The table below lists the surface energy and mean nearest-neighbour distance of 12 films that contain phosphorus, all calculated with PET-OMat-S in UPET 0.3.1.

| crystal | crystal structure | film | surface energy (J/m²) | mean nearest-neighbour distance (Å) |
|---|---|---|---|---|
| AlGa4As3P2(100) | I-4m2 | 3.9 Å | 0.513 | 2.366 |
| ScAlP2(11-20) | P3m1 | 8.0 Å | 0.706 | 2.390 |
| Al4SbAsP2(11-20) | R3m | 4.1 Å | 0.527 | 2.370 |
| In2PN(11-20) | P3m1 | 7.6 Å | 0.402 | 2.230 |
| K4ZnP2(11-20) | R-3m | 13.9 Å | 0.270 | 2.803 |
| CaCd2P2(11-20) | P-3m1 | 4.3 Å | 0.637 | 2.644 |
| GaP(10-10) | wurtzite | 16.6 Å | 0.645 | 2.358 |
| Mg3P2(11-20) | P-3m1 | 8.3 Å | 0.811 | 2.547 |
| GaAlP2(110) | I-42d | 9.6 Å | 0.827 | 2.359 |
| Ga5As3P2(11-20) | R3m | 6.0 Å | 0.641 | 2.410 |
| Al2InP3(11-20) | P3m1 | 4.0 Å | 0.594 | 2.347 |
| Sr2ZnAsP(100) | Cmc2_1 | 8.4 Å | 0.757 | 2.636 |

If one sorts the table by mean nearest-neighbour distance, the surface energy shows no clear pattern along the list.